Calculations with r2SCAN+D3(BJ), performed in VASP, provide the minimum direct gap, effective electron mass and formation energy of the 10 crystals of space group P4/nmm tabulated below.

```
crystal  minimum direct gap (eV)  electron mass (mₑ)  formation energy (eV/atom)
SrPbF4                       4.7               0.632                     −3.3352
CaPbF4                       4.7               0.643                     −3.2486
SrCaBr4                      4.2               0.373                     −2.3203
MgSnO2                       2.0               0.538                     −2.0163
SrPbBr4                      3.3               0.576                     −1.7619
LiHO                         5.1               0.688                     −1.7070
SrSnBr4                      3.2               0.583                     −1.6814
CdSnO2                       1.3               0.463                     −1.1583
PCl5                         1.6               0.583                     −0.7300
SrPbH4                       1.0               0.154                     −0.2032
```

Among the entries, LiHO has the largest effective electron mass, at 0.688 mₑ, and SrPbH4 has the smallest effective electron mass, at 0.154 mₑ. The data suggest that minimum direct gap and effective electron mass are linked, in the sense that a larger effective electron mass is mostly found together with a larger minimum direct gap. Against this tendency, SrCaBr4 has a larger minimum direct gap than PCl5 (4.2 eV and 1.6 eV) but a smaller effective electron mass (0.373 mₑ and 0.583 mₑ).